Density, maximum atomic spin moment and volume per atom for crystals of three elements

Calculated values (LDA, VASP) of the density, maximum atomic spin moment and volume per atom are tabulated for 7 crystals of three elements.

| crystal | density (g/cm³) | max. spin moment of an atom (μB) | volume per atom (Å³) |
|---|---|---|---|
| Co3Au3Sn2 (R3m) | 12.8 | 1.4 | 16.253 |
| Co3Cu3Sn2 (R3m) | 9.0 | 1.3 | 13.890 |
| ZrGa6Fe6 (Immm) | 8.4 | 1.6 | 12.768 |
| Co4CuAg3 (P-6m2) | 10.3 | 1.6 | 12.603 |
| CoNiSi (half-Heusler) | 6.7 | 0.5 | 11.971 |
| Y2Ru2O7 (Fd-3m) | 6.6 | 0.2 | 11.335 |
| MnMoO4 (Cmmm) | 6.1 | 2.1 | 9.705 |

The density of Co3Au3Sn2, 12.8 g/cm³, is the highest density in the table. At the other end stands MnMoO4 with 6.1 g/cm³. As a rule, the density rises with the volume per atom in this table.

An exception is Co3Cu3Sn2: its volume per atom is larger than that of Co4CuAg3 (13.890 Å³ against 12.603 Å³), yet its density is lower (9.0 g/cm³ against 10.3 g/cm³). Relation used: density = mean atomic mass / volume per atom. For mass in u and volume in Å³, a factor of 1.6605 converts the result to g/cm³.